**Crystals of space group P-4m2 and their minimum direct gap, effective electron mass and effective hole mass**

This table covers 7 crystals of space group P-4m2. It gives their minimum direct gap, effective electron mass and effective hole mass, calculated with r2SCAN. The program was VASP 6.6.1. The crystal structures were relaxed beforehand with a different method, PBE.

| crystal | minimum direct gap (eV) | electron mass (mₑ) | hole mass (mₑ) |
|---|---|---|---|
| Zr2HfTiSe8 | 0.37 | 0.2 | 0.27 |
| Zr2HfTiS8 | 0.60 | 0.3 | 0.37 |
| Cd2TeS | 0.86 | 0.1 | 0.24 |
| InAlN2 | 1.43 | 0.2 | 0.39 |
| Zr2TiGeO8 | 1.68 | 0.4 | 1.32 |
| GaAlN2 | 3.15 | 0.2 | 0.55 |
| ScAlN2 | 3.37 | 0.6 | 1.92 |

- The largest minimum direct gap belongs to ScAlN2, at 3.37 eV. The smallest minimum direct gap belongs to Zr2HfTiSe8, at 0.37 eV.
- The effective hole mass and the minimum direct gap tend to rise together. A larger effective hole mass usually comes with a larger minimum direct gap.
- Not every pair fits. For Zr2HfTiSe8 the effective hole mass is 0.27 mₑ and the minimum direct gap is 0.37 eV. For Cd2TeS they are 0.24 mₑ and 0.86 eV. The minimum direct gap of Zr2HfTiSe8 is smaller, although its effective hole mass is larger.
- For the 3 crystals that contain nitrogen, the minimum direct gap averages 2.65 eV. The remaining crystals average 0.88 eV.